The table lists the change in volume per atom and density of states near the Fermi level of 10 point defects in crystals that contain carbon. All values were calculated with LDA in CP2K.

| crystal | crystal structure | defect | change in volume (%) | DOS within 0.4 eV of the Fermi level (states/eV per atom) |
|---|---|---|---|---|
| GeSn3C2 | P6_3mc | 16.7% Ga | −4.247 | 0.13 |
| Ti2CN | P4/mmm | 25% O | 0.185 | 0.32 |
| Si7C | P-43m | Ge-doped, cell of 32 atoms | 0.468 | 0.08 |
| Si3GeSnC3 | P3m1 | Sb-doped, cell of 32 atoms | 0.840 | 0.19 |
| Si2GeC | Cm | 16.7% Ga | 1.254 | 0.13 |
| Si4GeC3 | P-43m | 12.5% Ga | 1.334 | 0.20 |
| Si3GeC2 | Imm2 | 10% B | 1.628 | 0.10 |
| Si4Ge3C | R3m | 6.25% In | 1.858 | 0.12 |
| Si6SnC | P-42m | Sb-doped, cell of 32 atoms | 2.253 | 0.19 |
| Si4C | I-4m2 | 12.5% Sb | 6.633 | 0.21 |

At the top of the range in change in volume per atom stands Si4C with 12.5% Sb, with 6.633 %. At the bottom stands GeSn3C2 with 16.7% Ga, with −4.247 %. The data give no clear trend between the change in volume per atom and the density of states near the Fermi level. Among the crystals, 3 contain tin. Their mean change in volume per atom is −0.385 %, against 1.909 % for the rest.